## The calculated lattice parameter b, density and lattice parameter a of a set of crystals of space group C222 that contain gold

Using PBEsol in GPAW, we calculated the lattice parameter b, density and lattice parameter a of 10 crystals of space group C222 that contain gold, and the results are collected in the table below. Mean atomic masses come straight from the formulae rather than from the calculations.

| crystal | b (Å) | mean atomic mass (u) | density (g/cm³) | a (Å) |
|---|---|---|---|---|
| AuSn8Sb | 12.0016 | 126.8 | 7.9 | 6.42 |
| AgAuBi8 | 13.0296 | 197.7 | 11.3 | 6.61 |
| TiAl8Au3 | 9.1322 | 71.2 | 6.8 | 5.34 |
| CoAuSn8 | 11.2955 | 120.6 | 8.7 | 6.40 |
| Al8Cu2AgAu | 8.6007 | 54.0 | 5.6 | 5.13 |
| AuPdSn4Sb4 | 11.7651 | 126.5 | 8.5 | 6.42 |
| AgAuSn8 | 11.6658 | 125.5 | 8.4 | 6.50 |
| CdAuPb8 | 11.9717 | 196.7 | 11.4 | 6.92 |
| AuPdBi4Sb4 | 12.3714 | 162.6 | 10.1 | 6.48 |
| In8CuAu | 11.9307 | 117.9 | 8.4 | 6.19 |

The lattice parameter a spans the range from 5.13 Å for Al8Cu2AgAu to 6.92 Å for CdAuPb8. A higher mean atomic mass tends to go with a larger lattice parameter a in this table. The comparison of AuSn8Sb with AgAuSn8 goes against the trend. With 126.8 u to 125.5 u, AuSn8Sb has the higher mean atomic mass, but with 6.42 Å to 6.50 Å, its lattice parameter a is the smaller of the two.